## Crystals that contain antimony: longitudinal speed of sound, Young's modulus and Debye temperature

For 10 crystals that contain antimony, the longitudinal speed of sound, Young's modulus and Debye temperature given below were calculated with MACE-MPA-0 using MACE. Whether each of these crystals can be made is not shown by such calculations. Some of them exist only on paper.

| crystal | longitudinal speed of sound (km/s) | Young's modulus (GPa) | elastic Debye temperature (K) |
|---|---|---|---|
| InAu2Sb (Pmmn) | 2.9 | 41.0 | 135 |
| GaIn2Tl2Sb5 (Imm2) | 3.2 | 42.0 | 163 |
| Si3Sb4 (Fd-3m) | 3.6 | 35.6 | 179 |
| AlGa2In2SbAs4 (Cm) | 4.2 | 66.1 | 249 |
| LiSbO2 (R-3m) | 4.5 | 49.4 | 266 |
| Ga2B2SbAsN2 (Pm) | 4.9 | 98.0 | 355 |
| PbSbAsO6 (P312) | 5.0 | 122.2 | 370 |
| Cr2BiSbO6 (R3) | 5.1 | 74.5 | 284 |
| ScPb2SbO6 (P4/mmm) | 5.5 | 200.4 | 431 |
| B8Sb4As3P (I-4m2) | 6.1 | 142.5 | 418 |

The Young's modulus broadly follows the Debye temperature: crystals whose Debye temperature is higher mostly have a higher Young's modulus. Si3Sb4 departs from this: its Debye temperature is higher than that of InAu2Sb (179 K against 135 K), yet its Young's modulus is lower (35.6 GPa against 41.0 GPa).